**Worked example: electron affinity and band gap of sheets that contain iodine**

In the table that follows, each of 10 sheets that contain iodine is listed with its electron affinity and band gap, as calculated in CP2K with PBE.

\begin{tabular}{lrr}
\hline
crystal & electron affinity (eV) & band gap (eV) \\
\hline
CaI2 & 2.9 & 4.09 \\
Cd2I3Cl & 4.2 & 2.32 \\
GeSnI4 & 3.9 & 1.91 \\
VIBrO & 5.1 & 0.61 \\
LuBiI6 & 3.7 & 2.89 \\
CaHI & 3.0 & 3.85 \\
HgGeI4 & 5.0 & 1.12 \\
CdGeI4 & 4.1 & 2.11 \\
NaAlI4 & 4.2 & 1.84 \\
TaSeSI2 & 3.7 & 1.33 \\
\hline
\end{tabular}

As a rule, though not without exceptions, a larger band gap goes together with a smaller electron affinity in this table. Cd2I3Cl and TaSeSI2 go against this tendency. Cd2I3Cl has the larger band gap (2.32 eV against 1.33 eV), yet its electron affinity is larger: 4.2 eV against 3.7 eV. The band gap ranges from 0.61 eV for VIBrO up to 4.09 eV for CaI2.